We look at 11 crystals that contain gold in this table. The shear modulus, transverse speed of sound and volume per atom were calculated with MACE-MPA-0, using MACE 0.3.16. Unlike the other columns, the mean atomic mass depends only on the formula.

| crystal | shear modulus (GPa) | mean atomic mass (u) | transverse speed of sound (km/s) | volume per atom (Å³) |
|---|---|---|---|---|
| Hf4Al6AgAu (C2/m) | 81.6 | 98 | 3.0 | 17.615 |
| Y2Ti4AgAuO12 (Pm) | 30.9 | 43 | 2.3 | 12.201 |
| La2Al4Ag3Au3 (Amm2) | 41.3 | 108 | 2.2 | 20.248 |
| YAu (CsCl type) | 33.0 | 143 | 1.8 | 23.501 |
| LaCeAu2Bi2Sb2 (Pmm2) | 27.2 | 167 | 1.6 | 26.925 |
| AuPd5C2 (C2) | 29.4 | 94 | 1.6 | 13.839 |
| CoAgAu2Sn4 (P2/m) | 23.6 | 129 | 1.6 | 21.925 |
| Rb2KAuO (P4/mmm) | 9.9 | 85 | 1.5 | 32.565 |
| Ag2AuSn (Pmm2) | 14.8 | 133 | 1.1 | 19.516 |
| AuPdSn4Bi4 (C2) | 9.6 | 161 | 1.0 | 28.030 |
| CuAuSn6Bi2 (C2) | 7.6 | 139 | 0.9 | 26.592 |

In most cases a higher shear modulus goes with a higher transverse speed of sound. The tendency does not always hold. For La2Al4Ag3Au3 the shear modulus is 41.3 GPa, for Y2Ti4AgAuO12 it is 30.9 GPa. The transverse speed of sound of La2Al4Ag3Au3 is 2.2 km/s, which is lower than the 2.3 km/s of Y2Ti4AgAuO12.

The 4 crystals that contain tin have a mean shear modulus of 13.9 GPa. For the others the mean is 36.2 GPa. Hf4Al6AgAu has the highest shear modulus in the table, at 81.6 GPa. CuAuSn6Bi2 has the lowest shear modulus, at 7.6 GPa.